# Table of electron affinity, ionisation energy and minimum direct gap for films with (100) faces

We calculate the electron affinity, ionisation energy and minimum direct gap of 12 films with (100) faces with LDA, using GPAW 26.7.0, and collect the results in the table below. A relaxation with PBE provides the crystal structures for these calculations.

| crystal | crystal structure | film | electron affinity (eV) | ionisation energy (eV) | minimum direct gap (eV) |
|---|---|---|---|---|---|
| Ga3BiAs2(100) | I-4m2 | 4.2 Å | 4.149 | 4.7 | 0.518 |
| LiP5(100) | Pna2_1 | 15.7 Å | 4.050 | 4.7 | 0.779 |
| CdPbTe2(100) | Pmn2_1 | 4.6 Å | 4.281 | 5.2 | 1.086 |
| Cd2HgTe3(100) | I-4m2 | 7.1 Å | 4.271 | 5.4 | 1.082 |
| GaInP2(100) | Pmn2_1 | 8.1 Å | 3.958 | 5.6 | 1.653 |
| Al2GaP3(100) | I-4m2 | 7.8 Å | 4.525 | 5.8 | 1.691 |
| Al2O3(100) | C2/m | 5.8 Å | 3.171 | 7.3 | 4.180 |
| HfSnO4(100) | Cmmm | 10.3 Å | 6.677 | 7.6 | 0.999 |
| TiO2(100) | P4_2/mnm | 11.6 Å | 5.959 | 7.9 | 1.981 |
| VAlO4(100) | I-4m2 | 3.7 Å | 5.376 | 8.1 | 2.832 |
| SiGeO4(100) | Cmmm | 12.3 Å | 5.849 | 8.3 | 2.489 |
| KAlF4(100) | I-4m2 | 18.3 Å | 3.406 | 9.2 | 5.809 |

In most cases, a larger minimum direct gap goes together with a higher ionisation energy. Compare GaInP2(100) with HfSnO4(100): GaInP2(100) has the larger minimum direct gap, 1.653 eV against 0.999 eV, while its ionisation energy of 5.6 eV is lower than the 7.6 eV of HfSnO4(100). Al2O3(100) and TiO2(100) likewise go against it. With 4.180 eV, Al2O3(100) has a larger minimum direct gap than TiO2(100) with 1.981 eV, yet the ionisation energy of Al2O3(100) (7.3 eV) is lower than that of TiO2(100) (7.9 eV). At the top of the range for minimum direct gap stands KAlF4(100) with 5.809 eV. At the bottom stands Ga3BiAs2(100) with 0.518 eV.